Calculated minimum optical phonon frequency, mean nearest-neighbour distance, maximum zone-centre phonon frequency without LO shift and minimum direct gap of crystals of space group P-6m2

Here we summarize LDA calculations in CP2K 2026.2 of the minimum optical phonon frequency, mean nearest-neighbour distance, maximum zone-centre phonon frequency without LO shift and minimum direct gap for 9 crystals of space group P-6m2.

| crystal | min. optical phonon at Γ (cm⁻¹) | mean nearest-neighbour distance (Å) | max. phonon at Γ, no LO shift (cm⁻¹) | minimum direct gap (eV) |
|---|---|---|---|---|
| InS | 23.79 | 2.5041 | 299 | 0.60 |
| Al2CO | 311.88 | 1.9721 | 775 | 2.04 |
| YHSe | 200.71 | 2.4080 | 1137 | 1.65 |
| SnC | −79.92 | 2.0272 | 752 | 1.38 |
| GaBP2 | −220.35 | 2.0679 | 617 | 0.60 |
| GaB3P2N2 | 28.60 | 1.7633 | 1140 | 0.57 |
| Tl3Br2Cl | 29.08 | 3.1784 | 154 | 1.54 |
| In3Br2Cl | 32.07 | 3.1406 | 154 | 0.89 |
| Ca2PBr | 93.04 | 2.8326 | 249 | 1.48 |

Of all the crystals listed, Al2CO has the largest minimum direct gap (2.04 eV) and GaB3P2N2 the smallest (0.57 eV). On the whole, a larger minimum direct gap goes with a higher minimum optical phonon frequency, but not in every case. One exception is SnC, with a minimum direct gap of 1.38 eV and a minimum optical phonon frequency of −79.92 cm⁻¹, compared with GaB3P2N2, with a minimum direct gap of 0.57 eV and a minimum optical phonon frequency of 28.60 cm⁻¹. Its minimum direct gap is larger, but its minimum optical phonon frequency is lower. Crystals that contain phosphorus, 3 in this table, average 0.88 eV in minimum direct gap, while the others average 1.35 eV. In the phonon table, a negative frequency stands for an imaginary one. Any such entry means the structure is not stable in this form.